# Films with (11-20) faces that contain phosphorus: calculated electron affinity, band gap and ionisation energy

This memo reports the electron affinity, band gap and ionisation energy of 9 films with (11-20) faces that contain phosphorus. All values were calculated with PBEsol+D3 using SIESTA 5.4.2. The crystal structures used here had previously been relaxed with PBEsol.

```
crystal            crystal structure                     film  electron affinity (eV)  band gap (eV)  ionisation energy (eV)
Al4GaP5(11-20)                   R3m                    3.9 Å                   3.665           2.12                    5.78
AlIn3P4(11-20)                  P3m1                    4.1 Å                   3.521           2.02                    5.54
AlGa2As2P(11-20)                P3m1                    4.0 Å                   3.641           1.78                    5.42
Ga5As3P2(11-20)                  R3m                    3.9 Å                   3.580           1.69                    5.27
Mg3P2(11-20)                   P-3m1                    8.3 Å                   3.255           0.97                    4.22
B10Sb2P3N5(11-20)                  –   7 Å, Sb at the surface                   4.045           0.35                    4.40
Be3Si3SbP5(11-20)                  –  11 Å, Sb at the surface                   4.641           0.21                    4.85
B10As2P3N5(11-20)                  –   7 Å, As at the surface                   4.612           0.21                    4.82
Be3Si3AsP5(11-20)                  –  11 Å, As at the surface                   4.958           0.16                    5.12
```

Of the crystals in the table, Al4GaP5(11-20) has the highest ionisation energy, at 5.78 eV, and Mg3P2(11-20) has the lowest, at 4.22 eV. A tendency is apparent: where the band gap is larger, the ionisation energy is usually higher as well. The tendency is not followed by Mg3P2(11-20) and Be3Si3AsP5(11-20). Here Mg3P2(11-20) has the larger band gap, 0.97 eV compared with 0.16 eV, while its ionisation energy of 4.22 eV is lower than the value of 5.12 eV for Be3Si3AsP5(11-20).